# Density and formation energy for crystals of space group P-6m2

The table lists the density and formation energy of 9 crystals of space group P-6m2. All values were calculated with MACE-MPA-0 in MACE.

```
crystal	density (g/cm³)	formation energy (eV/atom)
Sc2ZnSiO6	4.0	-2.790
CaLa3As3S	4.5	-1.411
HfNb3N4	9.7	-1.277
Ti4GaSn	6.1	-0.358
Cu3SeO2	6.1	-0.305
TaNbCo6	10.7	-0.185
GaIn2FeTe6	6.0	-0.110
Ag3Au3Sn2	12.2	-0.058
Pd3Pt	13.7	0.011
```

The density spans from 4.0 g/cm³ for Sc2ZnSiO6 to 13.7 g/cm³ for Pd3Pt. In most cases, where the formation energy is higher, the density is higher. Not all pairs follow the trend. GaIn2FeTe6 has a higher formation energy than HfNb3N4 (-0.110 eV/atom vs. -1.277 eV/atom). Its density is lower, though: 6.0 g/cm³ vs. 9.7 g/cm³.